**Calculated volume per atom, density and band gap of crystals that contain silicon**

In this table you will find 12 crystals that contain silicon. I computed their volume per atom, density and band gap with GFN1-xTB, running tblite 0.8.0. One column differs from the others: the mean atomic mass is given by the formula, not by the calculations.

```json
[
  {"crystal": "Si2Ge9Sn", "structure": "P3m1", "volume per atom (Å³)": 24.5, "density (g/cm³)": 4.681, "mean atomic mass (u)": 69.0, "band gap (eV)": 0.0},
  {"crystal": "Si3Ge4Sn", "structure": "P-4m2", "volume per atom (Å³)": 24.2, "density (g/cm³)": 4.236, "mean atomic mass (u)": 61.7, "band gap (eV)": 0.3},
  {"crystal": "Si6GeSn", "structure": "Cm", "volume per atom (Å³)": 23.3, "density (g/cm³)": 3.206, "mean atomic mass (u)": 45.0, "band gap (eV)": 0.0},
  {"crystal": "SiGe", "structure": "P6_3mc", "volume per atom (Å³)": 23.1, "density (g/cm³)": 3.614, "mean atomic mass (u)": 50.4, "band gap (eV)": 0.5},
  {"crystal": "SiGe", "structure": "Pmc2_1", "volume per atom (Å³)": 23.1, "density (g/cm³)": 3.620, "mean atomic mass (u)": 50.4, "band gap (eV)": 0.3},
  {"crystal": "Si9Sn", "structure": "Cm", "volume per atom (Å³)": 22.7, "density (g/cm³)": 2.713, "mean atomic mass (u)": 37.1, "band gap (eV)": 0.4},
  {"crystal": "Si4Ge3C", "structure": "Pm", "volume per atom (Å³)": 19.8, "density (g/cm³)": 3.591, "mean atomic mass (u)": 42.8, "band gap (eV)": 0.0},
  {"crystal": "Si3Ge2C3", "structure": "P3m1", "volume per atom (Å³)": 14.8, "density (g/cm³)": 3.734, "mean atomic mass (u)": 33.2, "band gap (eV)": 0.0},
  {"crystal": "NbSi4Ge2C3", "structure": "P3m1", "volume per atom (Å³)": 14.5, "density (g/cm³)": 4.420, "mean atomic mass (u)": 38.7, "band gap (eV)": 0.0},
  {"crystal": "Si6GeC5", "structure": "Pm", "volume per atom (Å³)": 13.2, "density (g/cm³)": 3.158, "mean atomic mass (u)": 25.1, "band gap (eV)": 0.0},
  {"crystal": "ZrSi5N8", "structure": "Pm", "volume per atom (Å³)": 12.0, "density (g/cm³)": 3.393, "mean atomic mass (u)": 24.6, "band gap (eV)": 1.6},
  {"crystal": "ZrSi4GeN8", "structure": "P1", "volume per atom (Å³)": 11.2, "density (g/cm³)": 4.116, "mean atomic mass (u)": 27.7, "band gap (eV)": 2.0}
]
```

Where the mean atomic mass is higher, the volume per atom is mostly larger as well. I would point to SiGe (P6_3mc) and Si6GeSn as a case that goes against this. Although SiGe (P6_3mc) has the higher mean atomic mass (50.4 u, compared with 45.0 u), its volume per atom (23.1 Å³) is smaller than that of Si6GeSn (23.3 Å³). I find the largest volume per atom for Si2Ge9Sn, at 24.5 Å³, and the smallest for ZrSi4GeN8, at 11.2 Å³.